**Computed basal-plane Drude plasma energy, Fermi velocity, lattice parameter c and volume per atom for a set of crystals of the CdI2 type**

Listed here are 7 crystals of the CdI2 type together with their basal-plane Drude plasma energy, Fermi velocity, lattice parameter c and volume per atom, as calculated in VASP 6.6.1 at the PBEsol level.

```
crystal  basal-plane Drude plasma energy (eV)  mean Fermi velocity (×10⁵ m/s)  c (Å)  volume per atom (Å³)
IrTe2                                   5.611                           5.972  5.326                23.836
Pt2Rh                                   8.296                           3.728  6.696                14.527
TiW2                                    6.183                           3.773  2.747                15.607
Cu2Pt                                   7.712                           8.430  6.285                12.836
CoRu2                                   8.413                           3.908  6.285                12.446
Ag2Pt                                   7.540                           9.032  7.035                15.839
Co2Ru                                   7.777                           3.340  6.102                11.480
```

As a rule, though not always, a higher basal-plane Drude plasma energy comes with a smaller volume per atom. Compare Pt2Rh and Cu2Pt: the basal-plane Drude plasma energy is higher for Pt2Rh (8.296 eV as opposed to 7.712 eV), yet the volume per atom of Pt2Rh is larger, at 14.527 Å³ against 12.836 Å³. The highest basal-plane Drude plasma energy here belongs to CoRu2 (8.413 eV), and the lowest to IrTe2 (5.611 eV).